## Table of change in volume per atom and substitution energy for point defects in crystals that contain scandium

Calculations with PBE in VASP gave the change in volume per atom and substitution energy of 19 point defects in crystals that contain scandium, which are listed in the table.

```
crystal       crystal structure                                                                defect  change in volume (%)  substitution energy (eV)
ScAlIn2O6                    R3                                            Cd-doped, cell of 40 atoms                   3.7                     6.874
Y6ScInN8                   C2/m                                            Ba-doped, cell of 32 atoms                   2.9                     5.468
ScAlMgO4                    R3m  Ge-doped, +0.5% biaxial strain in the (0001) plane, cell of 28 atoms                   1.4                     5.400
Sc2InN3                   P-3m1                                            Si-doped, cell of 24 atoms                   6.7                     5.336
Sc3InN4                  P4/mmm                                             C-doped, cell of 32 atoms                   0.7                     3.738
ScAlGaN3                   P3m1                                            Cd-doped, cell of 36 atoms                   2.0                     3.364
YScN2                      P3m1                                            Ca-doped, cell of 36 atoms                   1.5                     2.875
YScAl4N6                     Cm                                             S-doped, cell of 36 atoms                   3.2                     2.333
Sc2AlGaIn2N6               Pmm2                                            Cd-doped, cell of 24 atoms                   0.5                     1.553
Sc4Ir7Si6                 Im-3m                                            Sb-doped, cell of 34 atoms                   1.8                     1.006
ScAlAs2                    R-3m                                            Ge-doped, cell of 28 atoms                   1.3                     0.907
Sc2AlInO6                    R3                                            Mo-doped, cell of 40 atoms                  −0.9                     0.435
ScInN2                    P-3m1                                            Sn-doped, cell of 36 atoms                  −0.1                     0.346
ScTaB4                     Pmmm                                            Zr-doped, cell of 24 atoms                   0.7                     0.123
RbScCdN2                  P-4m2                                             K-doped, cell of 30 atoms                  −0.7                    −0.031
Rb2Sc2Bi2S               I4/mmm                                            Sb-doped, cell of 35 atoms                  −0.4                    −0.282
ScGa2InO6                    R3                                            Si-doped, cell of 40 atoms                  −1.3                    −0.450
YScIn2N4                   R-3m                                             O-doped, cell of 32 atoms                   0.4                    −1.874
YSc4N5                     R-3m                                             O-doped, cell of 30 atoms                  −0.3                    −3.215
```

Of all entries, Cd-doped ScAlIn2O6 had the highest substitution energy, at 6.874 eV, and O-doped YSc4N5 the lowest, at −3.215 eV. A larger change in volume per atom tended to go with a higher substitution energy in this table. S-doped YScAl4N6 and Ge-doped ScAlMgO4 did not fit this. The change in volume per atom of S-doped YScAl4N6 was larger (3.2 % against 1.4 %), but its substitution energy, 2.333 eV, was lower than the 5.400 eV of Ge-doped ScAlMgO4. Another exception was found for O-doped YScIn2N4, which had a larger change in volume per atom than Mo-doped Sc2AlInO6 (0.4 % and −0.9 %) but a substitution energy that was lower (−1.874 eV and 0.435 eV).

Defect energies were computed for neutral defects, with atoms exchanged with the pure elements.